I ran revPBE calculations in SIESTA 5.4.2 for 18 crystals of two elements, and the table collects the resulting net spin moments per atom. The geometries were relaxed beforehand, using PBE. No calculation lies behind the mean atomic mass. The formula fixes it.

| crystal | structure | mean atomic mass (u) | net moment per atom (μB) |
|---|---|---|---|
| MnFe2 | Cmmm | 55.5 | 1.775 |
| Fe3P | I-4 | 49.6 | 1.499 |
| CrSb | NiAs type | 86.9 | 1.462 |
| Co5Pd | P-6m2 | 66.8 | 1.458 |
| Co2Ir | I4/mcm | 103.4 | 1.294 |
| CoRh | WC type | 80.9 | 1.261 |
| FePt3 | Cu3Au type | 160.3 | 1.085 |
| TaFe2 | P6_3/mmc | 97.5 | 0.903 |
| FeNi9 | P-6m2 | 58.4 | 0.868 |
| ZnCo | P6/mmm | 62.2 | 0.647 |
| FeB | Pnma | 33.3 | 0.620 |
| FePt9 | P-6m2 | 181.2 | 0.382 |
| Ni2Ir | I4/mcm | 103.2 | 0.324 |
| FeSb3 | Im-3 | 105.3 | 0.249 |
| MnN | I-4m2 | 34.5 | 0.000 |
| MnZn3 | P4/mmm | 62.8 | 0.000 |
| CrN | I4/mmm | 33.0 | 0.000 |
| VO2 | P4_2nm | 27.6 | 0.000 |

Knowing the net spin moment per atom of a crystal in this table does not help much in guessing its mean atomic mass.